## Lattice parameter a and degree of spin polarisation near the Fermi level for crystals of space group I-4m2 that contain oxygen

For 7 crystals of space group I-4m2 that contain oxygen, the table shows lattice parameter a and degree of spin polarisation near the Fermi level. These are results of PBEsol calculations run in VASP. The mean atomic mass comes from the formula, not from the calculations.

| crystal | a (Å) | degree of spin polarisation (%) | mean atomic mass (u) |
|---|---|---|---|
| TaVO4 | 3.8729 | 91 | 49 |
| Mg2Co3O5 | 3.1970 | 28 | 31 |
| MnCoAg2O4 | 4.3637 | 38 | 49 |
| Zn4CuO5 | 3.2083 | 62 | 41 |
| MnCoCu2O4 | 4.0581 | 36 | 38 |
| HfVO4 | 3.8403 | 94 | 49 |
| ErNbO4 | 3.9934 | 100 | 54 |

The tendency is for the degree of spin polarisation near the Fermi level to be higher in crystals whose mean atomic mass is higher. One exception: MnCoAg2O4 has a higher mean atomic mass than Zn4CuO5, 49 u against 41 u, but a lower degree of spin polarisation near the Fermi level, 38 % against 62 %. Mean degree of spin polarisation near the Fermi level: 34 % for the 3 crystals that contain cobalt, 87 % for the rest. The lowest degree of spin polarisation near the Fermi level is that of Mg2Co3O5, 28 %. The highest is that of ErNbO4, 100 %.